We ran PBEsol calculations in the unnamed plane-wave code on 8 crystals of four elements, and the table shows the resulting volume per atom and bulk modulus.

```
crystal       structure  volume per atom (Å³)  bulk modulus (GPa)
AlCoCuRu           P4mm                12.052                 203
ZnSiSbAs     I2_12_12_1                24.095                  64
BaSrTi2O6           R3m                12.249                 138
Zn2Si2SbAs3          C2                22.640                  69
BaTi2PbS6        P4/mmm                21.137                  85
Nb2WCN2            Amm2                10.557                 356
In6SbAsP4          C222                27.236                  59
SiGe2Sn3N8           Cm                11.302                 204
```

Of all the crystals in the table, In6SbAsP4 has the largest volume per atom at 27.236 Å³, while Nb2WCN2 has the smallest at 10.557 Å³. Sorted by bulk modulus, the crystals stand in exactly the reverse order from when sorted by volume per atom, without a single exception. Taken as a group, the 3 crystals that contain arsenic have a mean volume per atom of 24.657 Å³, the others one of 13.459 Å³.